### Calculated maximum atomic spin moment and degree of spin polarisation near the Fermi level of crystals of space group P3m1 that contain sulfur

The table lists maximum atomic spin moment and degree of spin polarisation near the Fermi level for 6 crystals of space group P3m1 that contain sulfur, calculated with optB88-vdW in VASP 6.6.1. Prior to these runs, each structure was relaxed with PBE+D3(BJ). The column of mean atomic mass needs no calculation, since the formula fixes it.

| crystal | max. spin moment of an atom (μB) | degree of spin polarisation (%) | mean atomic mass (u) |
|---|---|---|---|
| VMoSe2S2 | 0.7 | 36.99 | 61.5 |
| ReWSeS3 | 0.5 | 15.05 | 90.9 |
| VWSeS3 | 0.8 | 31.36 | 68.3 |
| VMoSeS3 | 0.8 | 29.94 | 53.7 |
| VReSeS3 | 0.5 | 5.41 | 68.7 |
| VSnSe2S2 | 1.2 | 75.67 | 65.3 |

Broadly, a crystal with a larger maximum atomic spin moment also has a higher degree of spin polarisation near the Fermi level. This does not hold for VMoSeS3 and VMoSe2S2. Although VMoSeS3 has the larger maximum atomic spin moment (0.8 μB against 0.7 μB), its degree of spin polarisation near the Fermi level of 29.94 % is lower than the 36.99 % of VMoSe2S2.